### The formation energy, effective electron mass and minimum direct gap of crystals of space group P4/mmm

Calculations with PBEsol in GPAW give the formation energy, effective electron mass and minimum direct gap of the 10 crystals of space group P4/mmm listed below.

| crystal | formation energy (eV/atom) | electron mass (mₑ) | minimum direct gap (eV) |
|---|---|---|---|
| ZrPbSeO2 | −1.8749 | 0.124 | 0.946 |
| Ba3GeSe4 | −1.4697 | 0.220 | 1.237 |
| SrMgO2 | −2.4309 | 0.270 | 1.955 |
| Ag4Cl3F | −0.5191 | 0.284 | 1.885 |
| NaSn2BiO6 | −1.5100 | 0.374 | 2.802 |
| Y2ScAlO6 | −3.1848 | 0.485 | 2.349 |
| LaTa2TlO7 | −2.7623 | 0.505 | 2.283 |
| ZrAl2PbO6 | −2.5609 | 0.684 | 2.621 |
| LaScAl2O6 | −3.1303 | 0.702 | 2.193 |
| Cs2NaLaCl6 | −2.1626 | 2.673 | 3.863 |

The effective electron mass and the minimum direct gap tend to rise together: a larger effective electron mass usually comes with a larger minimum direct gap. LaScAl2O6 and NaSn2BiO6 go against the tendency. With 0.702 mₑ against 0.374 mₑ, the effective electron mass of LaScAl2O6 is larger, while its minimum direct gap, 2.193 eV, is smaller than that of NaSn2BiO6, 2.802 eV. Cs2NaLaCl6 has the largest effective electron mass in the table, 2.673 mₑ, and ZrPbSeO2 has the smallest, at 0.124 mₑ. Among the 3 crystals that contain lanthanum, the mean effective electron mass is 1.293 mₑ. The other crystals give a mean of 0.349 mₑ.